# Films that contain phosphorus: calculated surface energy, mean nearest-neighbour distance and minimum direct gap

For 9 films that contain phosphorus we collect here the surface energy, mean nearest-neighbour distance and minimum direct gap, obtained from calculations with PBE in Quantum ESPRESSO 7.5.

| crystal | crystal structure | film | surface energy (J/m²) | mean nearest-neighbour distance (Å) | minimum direct gap (eV) |
|---|---|---|---|---|---|
| Ba3ZnP2S(110) | P4/mmm | 9.9 Å | 0.3 | 2.72 | 0.54 |
| GaIn5P6(10-10) | P31m | 18.7 Å | 0.5 | 2.49 | 0.96 |
| Ga2BiP(11-20) | R3m | 8.4 Å | 0.3 | 2.48 | 0.71 |
| Ga3SbAsP(11-20) | P3m1 | 6.2 Å | 0.5 | 2.46 | 0.50 |
| AlP(10-10) | wurtzite | 16.8 Å | 0.8 | 2.35 | 1.93 |
| Li3PSe2S2(110) | Fmm2 | 11.6 Å | 0.3 | 2.25 | 2.25 |
| AgPS3(110) | C2/m | 22.6 Å | 0.0 | 2.15 | 1.50 |
| AlGa2B2P5(11-20) | R3m | 7.2 Å | 0.5 | 2.14 | 1.13 |
| Ga2PN(11-20) | P3m1 | 3.6 Å | 0.2 | 1.96 | 2.30 |

The mean nearest-neighbour distance is largest for Ba3ZnP2S(110) (2.72 Å) and smallest for Ga2PN(11-20) (1.96 Å). As a rule, crystals with a larger mean nearest-neighbour distance tend to have a smaller minimum direct gap, though the tendency is not strict. The tendency breaks down for GaIn5P6(10-10) and Ga3SbAsP(11-20): GaIn5P6(10-10) has the larger mean nearest-neighbour distance of the two (2.49 Å against 2.46 Å), yet its minimum direct gap (0.96 eV) is larger than that of Ga3SbAsP(11-20) (0.50 eV).